## Crystals of space group Pnma: minimum optical phonon frequency, maximum zone-centre phonon frequency without LO shift and mean nearest-neighbour distance

Here are 18 crystals of space group Pnma, each with its minimum optical phonon frequency, maximum zone-centre phonon frequency without LO shift and mean nearest-neighbour distance. None of these numbers is measured. They come from PBEsol calculations that I ran in VASP 6.6.1.

| crystal | min. optical phonon at Γ (cm⁻¹) | max. phonon at Γ, no LO shift (cm⁻¹) | mean nearest-neighbour distance (Å) |
|---|---|---|---|
| CoB | 208.25 | 725 | 1.953 |
| LiMgN | 164.49 | 610 | 2.102 |
| ZrNiSi | 143.05 | 402 | 2.459 |
| NiGe | 108.05 | 279 | 2.324 |
| HfPdSi | 104.48 | 369 | 2.548 |
| HfFeSi | 103.80 | 431 | 2.436 |
| HfRuSi | 89.60 | 410 | 2.539 |
| NiSn | 86.69 | 222 | 2.525 |
| HfO2 | 84.67 | 700 | 2.127 |
| CaCO3 | 82.82 | 1571 | 1.511 |
| ThO2 | 60.54 | 595 | 2.331 |
| TiCu | 53.10 | 282 | 2.551 |
| Sr2Sn | 50.20 | 140 | 3.346 |
| Sr2Pb | 39.84 | 132 | 3.376 |
| NaCdSb | 33.79 | 154 | 2.975 |
| Rb2S | 30.71 | 190 | 3.255 |
| CsBaBr3 | 16.36 | 147 | 3.254 |
| Ag2HIO | -35.65 | 3561 | 1.824 |

Sr2Pb has the largest mean nearest-neighbour distance here (3.376 Å), while CaCO3 sits at the other end with 1.511 Å. I see a general tendency for the maximum zone-centre phonon frequency without LO shift to be lower when the mean nearest-neighbour distance is larger. It is a tendency, not a law. The rule does not hold for HfRuSi compared with NiGe. Its mean nearest-neighbour distance is larger (2.539 Å versus 2.324 Å), but its maximum zone-centre phonon frequency without LO shift is higher (410 cm⁻¹ versus 279 cm⁻¹).

The negative numbers among these phonon frequencies stand for imaginary ones. Their presence means this form of the structure is not stable.